### Comparing distance to the site's neighbours, maximum gap near the Fermi level and change in volume per atom across point defects in crystals that contain carbon

This table lists the distance to the site's neighbours, maximum gap near the Fermi level and change in volume per atom of 7 point defects in crystals that contain carbon. The values were calculated with r2SCAN+D3(BJ)-ATM in the unnamed code.

```
crystal	crystal structure	defect	mean distance to neighbours (Å)	max. gap near the Fermi level (eV)	change in volume (%)
Si7SnC8	F-43m	3.12% As	2.25	1.44	2.135
Sc4C3	I-43d	Ge-doped, cell of 28 atoms	2.50	0.38	5.280
CsCSN	Pnma	12.5% Sb	2.07	2.49	2.999
CdCN2	R-3m	B-doped, cell of 64 atoms	1.33	2.74	-0.032
SiC	zinc blende	P-doped, cell of 54 atoms	1.82	1.66	-0.487
SrB2C2	I4/mcm	Ge-doped, cell of 40 atoms	1.82	0.54	3.166
GeC	P3m1	N-doped, cell of 40 atoms	2.01	1.39	-0.007
```

- In most cases, a larger maximum gap near the Fermi level goes with a smaller change in volume per atom.
- One exception can be seen when CsCSN with 12.5% Sb is compared with N-doped GeC. CsCSN with 12.5% Sb has the larger maximum gap near the Fermi level, 2.49 eV against 1.39 eV. But its change in volume per atom is larger, 2.999 % against -0.007 %.
- The table spans values of the change in volume per atom from -0.487 % to 5.280 %. The top value is found for Ge-doped Sc4C3. The bottom value is found for P-doped SiC.